Using GPAW with PBEsol, ionisation energy, surface energy relative to the bulk and H2 and minimum direct gap were calculated for 6 films with (11-20) faces that contain silicon. The table gives the results.

| crystal | crystal structure | film | ionisation energy (eV) | surface energy against bulk and H2 (J/m²) | minimum direct gap (eV) |
|---|---|---|---|---|---|
| SiC(11-20) | wurtzite | 9.2 Å, H-capped | 5.073 | 0.0 | 2.7 |
| SiSn3(11-20) | P3m1 | 4.4 Å, H-capped | 5.340 | 0.3 | 2.6 |
| Si3Sn(11-20) | P3m1 | 6.0 Å, H-capped | 5.106 | 0.2 | 2.3 |
| Si(11-20) | P6_3/mmc | 7.7 Å, H-capped | 4.888 | 0.2 | 1.9 |
| Si2Sn(11-20) | P3m1 | 6.2 Å, H-capped | 4.754 | 0.2 | 1.4 |
| SiGe3(11-20) | P3m1 | 11.9 Å, H-capped | 4.382 | 0.3 | 1.1 |

Between SiGe3(11-20) (4.382 eV) and SiSn3(11-20) (5.340 eV) lies the whole spread of ionisation energy in this table. Broadly, where the minimum direct gap is larger, the ionisation energy is higher too. Compare SiC(11-20) with SiSn3(11-20). The minimum direct gap of SiC(11-20) is 2.7 eV, that of SiSn3(11-20) 2.6 eV, and yet the ionisation energy of SiC(11-20) (5.073 eV) is lower than that of SiSn3(11-20) (5.340 eV). The 3 crystals that contain tin have a mean ionisation energy of 5.067 eV. The others average 4.781 eV.